The density of states near the Fermi level, density and volume per atom of crystals of space group C2 compared

Consider the 14 crystals of space group C2 in the table below, whose density of states near the Fermi level, density and volume per atom have been obtained from r2SCAN calculations run in the unnamed plane-wave code. The mean atomic mass in the table is not a result of the calculations but follows directly from the formula.

| crystal | mean atomic mass (u) | DOS within 0.2 eV of the Fermi level (states/eV per atom) | density (g/cm³) | volume per atom (Å³) |
|---|---|---|---|---|
| Au5Sn | 184 | 0.27 | 16.61 | 18.4 |
| Cu4AuSn | 95 | 0.26 | 11.10 | 14.2 |
| HfTiGa2As2 | 86 | 0.29 | 8.47 | 16.8 |
| NbW2CN2 | 83 | 0.30 | 13.24 | 10.5 |
| Cu4AgSn | 80 | 0.27 | 9.40 | 14.2 |
| HfNiSi2Ge2 | 73 | 0.46 | 7.84 | 15.5 |
| Cu5Sn | 73 | 0.28 | 9.19 | 13.1 |
| TiTaSi3Ge | 64 | 0.25 | 7.30 | 14.6 |
| HfTiSi3Ge | 64 | 0.33 | 6.86 | 15.5 |
| NbNiSi2Ge2 | 59 | 0.56 | 6.66 | 14.7 |
| ZrNiSi2Ge2 | 59 | 0.48 | 6.17 | 15.8 |
| TiNiSi2Ge2 | 51 | 0.48 | 5.93 | 14.4 |
| ZrTiSi3Ge | 49 | 0.33 | 5.19 | 15.8 |
| Ti2Si3Ge | 42 | 0.35 | 4.85 | 14.4 |

The density of states near the Fermi level is highest for NbNiSi2Ge2, at 0.56 states/eV per atom, and lowest for TiTaSi3Ge, at 0.25 states/eV per atom. As a rule, though not without exceptions, a higher density goes together with a lower density of states near the Fermi level in this table. One exception is NbW2CN2 compared with TiTaSi3Ge. Its density of 13.24 g/cm³ exceeds the 7.30 g/cm³ of TiTaSi3Ge, while its density of states near the Fermi level of 0.30 states/eV per atom is higher than the 0.25 states/eV per atom of TiTaSi3Ge. Averaging the density of states near the Fermi level over the 4 crystals that contain nickel gives 0.49 states/eV per atom, compared with 0.29 states/eV per atom for the rest.